The table lists the maximum zone-centre phonon frequency without LO shift, Poisson's ratio and bulk modulus of 12 crystals that contain thorium. All values were calculated with r2SCAN in the unnamed plane-wave code.

```
crystal    structure  max. phonon at Γ, no LO shift (cm⁻¹)  Poisson's ratio  bulk modulus (GPa)
ThRu2    cubic Laves                                 240.7            0.476               182.6
ThPt3     Cu3Au type                                 139.2            0.389               188.3
ThCo2    cubic Laves                                 245.1            0.388               155.1
ThPb3     Cu3Au type                                 102.6            0.364                63.9
ThS        rock salt                                 274.7            0.354               123.2
ThP        CsCl type                                 186.1            0.338               109.6
ThSn3     Cu3Au type                                 133.0            0.319                73.8
ThRh3     Cu3Au type                                 172.2            0.312               183.3
ThRb2F6        P-62m                                 442.3            0.312                47.4
ThSb2         P4/nmm                                 138.0            0.305                77.4
ThSbTe        P4/nmm                                 148.2            0.289                72.9
ThMoB4          Cmmm                                 868.1            0.166               224.9
```

The bulk modulus does not follow the Poisson's ratio in any clear way. Neither rises nor falls with the other.